Electronic permittivity, band gap and maximum zone-centre phonon frequency without LO shift in crystals of four elements, calculated values

LDA calculations in VASP supply the electronic permittivity, band gap and maximum zone-centre phonon frequency without LO shift for the 6 crystals of four elements of this table.

| crystal | structure | electronic relative permittivity | band gap (eV) | max. phonon at Γ, no LO shift (cm⁻¹) |
|---|---|---|---|---|
| Ba2ZrSnO6 | Fm-3m | 4.6 | 4.286 | 786.2 |
| SrCaHf2O6 | Imm2 | 4.4 | 4.054 | 833.6 |
| Li2MoSnO6 | R-3 | 5.7 | 2.440 | 849.2 |
| SrCaTi2O6 | I-42m | 6.4 | 2.222 | 837.7 |
| MgZrAlIr | F-43m | 19.3 | 0.998 | 338.9 |
| YAlGa2N4 | P2/m | 8.2 | 0.967 | 711.2 |

Crystals with a larger band gap tend to have a lower electronic permittivity, though not in every case. Ba2ZrSnO6 has a larger band gap than SrCaHf2O6 (4.286 eV against 4.054 eV). Its electronic permittivity, at 4.6, is nevertheless higher than the 4.4 of SrCaHf2O6. The largest band gap is found for Ba2ZrSnO6 and the smallest for YAlGa2N4, with 4.286 eV and 0.967 eV.